Crystals that contain iron: computed volume per atom, elastic constant C13 and elastic constant C33

Listed below are the volume per atom, elastic constant C13 and elastic constant C33 of 10 crystals that contain iron. The values were calculated with SevenNet at the SevenNet-0 level. Whether all of these crystals can be synthesised is not established by calculations of this kind, and some are known only in theory.

```
crystal,structure,volume per atom (Å³),C13 (GPa),C33 (GPa)
K2LiFeF6,P-3m1,15.1,8.9,74.7
FeAsO3,R3m,13.9,37.0,98.3
ScMn3Fe3Sn6,P6mm,17.5,59.6,192.8
Fe3Co2Ni,P-3m1,11.6,50.5,207.0
Fe2Co3Pt3,P-4m2,13.1,157.6,240.1
InFe2Co4Pb,R-3m,13.6,140.0,250.2
Ca2VFeO6,P4/mmm,11.5,99.0,250.5
Fe2Ni9Pt,P-3m1,11.3,148.5,317.2
LaAl2FeO6,P4/mmm,10.5,154.2,319.3
Fe8CoNi3,P-3m1,10.4,164.0,478.4
```

The upper end of the volume per atom range is occupied by ScMn3Fe3Sn6 (17.5 Å³) and the lower end by Fe8CoNi3 (10.4 Å³). In most cases, the volume per atom is smaller where the elastic constant C33 is higher. An exception is provided by InFe2Co4Pb and Fe3Co2Ni: InFe2Co4Pb has the higher elastic constant C33 (250.2 GPa against 207.0 GPa), yet its volume per atom is larger (13.6 Å³ against 11.6 Å³). The 3 crystals that contain nickel show a mean volume per atom of 11.1 Å³, compared with 13.6 Å³ for the remaining ones.